## The shear modulus, elastic constant C11 and transverse speed of sound of crystals with the fcc structure

Below, 9 crystals with the fcc structure are compared by their shear modulus, elastic constant C11 and transverse speed of sound, each calculated with PET-OMAD-S as implemented in UPET.

| crystal | shear modulus (GPa) | C11 (GPa) | transverse speed of sound (km/s) |
|---|---|---|---|
| La | 1.61 | 30.5 | 0.5 |
| Pd | 32.33 | 219.9 | 1.6 |
| Fe | 197.68 | 493.4 | 4.6 |
| Cu | 51.65 | 185.3 | 2.4 |
| Mg | 16.63 | 54.3 | 3.0 |
| Pt | 39.35 | 296.7 | 1.4 |
| Tc | 98.42 | 349.1 | 2.9 |
| Sc | 24.03 | 72.3 | 2.8 |
| Hf | 29.94 | 124.7 | 1.5 |

The elastic constant C11 spans from 30.5 GPa for La up to 493.4 GPa for Fe. Looking down the table, the crystals with a higher shear modulus mostly show a higher elastic constant C11 as well. Still, there are departures from the trend, such as Cu and Pd. Here Cu has the higher shear modulus, at 51.65 GPa against 32.33 GPa, while its elastic constant C11 is lower, at 185.3 GPa against 219.9 GPa.